## Crystals of the CsCl type: calculated Fermi velocity and Drude plasma energy

For 8 crystals of the CsCl type, the Fermi velocity and Drude plasma energy were calculated with r2SCAN in the unnamed plane-wave code and are given in the table. The structures were not relaxed with the method used here but with PBEsol. Unlike the other columns, the mean atomic mass is not calculated but taken from the formula.

| crystal | mean atomic mass (u) | mean Fermi velocity (×10⁵ m/s) | Drude plasma energy (eV) |
|---|---|---|---|
| InPd | 110.6 | 11.361 | 8.1 |
| TiAl | 37.4 | 3.192 | 4.5 |
| ZnAu | 131.2 | 15.910 | 9.7 |
| TiMo | 71.9 | 4.413 | 8.7 |
| ScPt | 120.0 | 8.490 | 7.6 |
| InRh | 108.9 | 4.064 | 5.1 |
| TiGa | 58.8 | 2.997 | 4.9 |
| InGe | 93.7 | 12.919 | 10.9 |

Most crystals with a higher Fermi velocity also show a higher Drude plasma energy. Compared with TiMo, InPd goes against the tendency. Its Fermi velocity is higher (11.361 ×10⁵ m/s against 4.413 ×10⁵ m/s), but its Drude plasma energy is lower (8.1 eV against 8.7 eV). For the 3 crystals that contain titanium, the mean Drude plasma energy is 6.0 eV, against 8.3 eV for the rest. InGe has the highest Drude plasma energy in the set, 10.9 eV, while TiAl has the lowest Drude plasma energy, 4.5 eV.